The 10 crystals that contain aluminium in the table below are compared by their minimum direct gaps, which were computed with GPAW at the LDA level. These calculations start from crystal structures which had been relaxed with r2SCAN beforehand. Unlike the other columns, the mean atomic mass was not calculated but taken from the formula of each crystal.

| crystal | structure | minimum direct gap (eV) | mean atomic mass (u) |
|---|---|---|---|
| Al2InP3 | I-4m2 | 1.7 | 43.62 |
| TaNbAl2O8 | P2 | 3.5 | 37.98 |
| Al6Sb5As | Cm | 0.9 | 70.47 |
| AlGa2B3N6 | Cm | 3.8 | 23.57 |
| CdAl2O4 | spinel | 2.7 | 32.91 |
| LaAlO3 | P3m1 | 2.6 | 42.78 |
| AlCuSe2 | P6_3/mmc | 1.3 | 62.12 |
| AlGa3SbAs3 | Pmm2 | 0.2 | 72.83 |
| ScAlN2 | R-3m | 2.4 | 24.99 |
| GaAlAs2 | P3m1 | 0.6 | 61.64 |

In most cases, the crystals with a larger minimum direct gap are the ones whose mean atomic mass is lower, so the two properties tend to change in opposite directions. An example that breaks the trend is TaNbAl2O8, whose minimum direct gap of 3.5 eV is larger than the 2.4 eV of ScAlN2, but whose mean atomic mass of 37.98 u is higher than the 24.99 u of ScAlN2. The minimum direct gap ranges from 0.2 eV for AlGa3SbAs3, which has the smallest minimum direct gap, up to 3.8 eV for AlGa2B3N6, which has the largest minimum direct gap. If the table is split into the 3 crystals that contain arsenic and the others, the mean minimum direct gap is 0.6 eV for the first group and 2.6 eV for the second.